Crystals of space group P-6m2: calculated longitudinal speed of sound, shear modulus, elastic constant C33 and bulk modulus

For 11 crystals of space group P-6m2, the table lists the longitudinal speed of sound, shear modulus, elastic constant C33 and bulk modulus as computed with PBEsol. I ran all calculations in VASP.

| crystal | longitudinal speed of sound (km/s) | shear modulus (GPa) | C33 (GPa) | bulk modulus (GPa) |
|---|---|---|---|---|
| BaAlSn | 4.0 | 30 | 54.74 | 41.2 |
| CuRh3 | 5.8 | 105 | 413.58 | 253.4 |
| RbSn2AsBr2 | 3.1 | 13 | 62.03 | 31.6 |
| CsSn2AsBr2 | 3.0 | 13 | 63.04 | 30.7 |
| ZrTiN2 | 8.5 | 150 | 585.15 | 271.6 |
| Cu3Ag3Sn2 | 4.0 | 35 | 169.05 | 110.8 |
| ZrTaN2 | 6.9 | 174 | 591.53 | 309.4 |
| Zn3Pt | 4.1 | 45 | 209.91 | 128.6 |
| TiCo6W | 6.5 | 142 | 534.73 | 277.2 |
| BaAlSi | 5.1 | 39 | 74.86 | 51.7 |
| SrLiAs | 4.5 | 29 | 90.58 | 40.9 |

In general, the bulk modulus is higher where the elastic constant C33 is higher, although the trend is not strict. An exception is found for CsSn2AsBr2 and BaAlSn: the elastic constant C33 of CsSn2AsBr2 is higher (63.04 GPa against 54.74 GPa), yet its bulk modulus is lower (30.7 GPa against 41.2 GPa).

In terms of elastic constant C33, ZrTaN2 (591.53 GPa) and BaAlSn (54.74 GPa) mark the two ends of the set. Averaged over the 4 crystals that contain tin, the elastic constant C33 is 87.22 GPa. The remaining crystals average 357.19 GPa.